**Elastic constant C11 and bulk modulus, computed for crystals of three elements**

Listed are 11 crystals of three elements. For each, elastic constant C11 and bulk modulus were calculated with MACE-MPA-0, using MACE.

```
crystal                   C11 (GPa)  bulk modulus (GPa)
CsNa2Bi (Heusler)                36                  21
Mg5Te4S (R3m)                    64                  41
Ba3GeO4 (Pm-3m)                 128                  74
PbTiO3 (P4mm)                   164                  74
Mn5CdS (P4/mmm)                 119                  86
GdYSi4 (I-4m2)                  109                  89
MgCu4O5 (I-4)                   153                 104
ZnIn2O4 (spinel)                193                 135
Cu6RhIr (P-6m2)                 228                 157
KNbO3 (cubic perovskite)        337                 159
V2MnCo (P4/mmm)                 286                 198
```

Among the crystals listed, bulk modulus is highest for V2MnCo and lowest for CsNa2Bi, with 198 GPa and 21 GPa respectively. Elastic constant C11 and bulk modulus tend to rise together across the table. One exception: elastic constant C11 is 164 GPa for PbTiO3 and 109 GPa for GdYSi4, while bulk modulus is 74 GPa for PbTiO3 and 89 GPa for GdYSi4, so the bulk modulus of PbTiO3 is lower despite its higher elastic constant C11.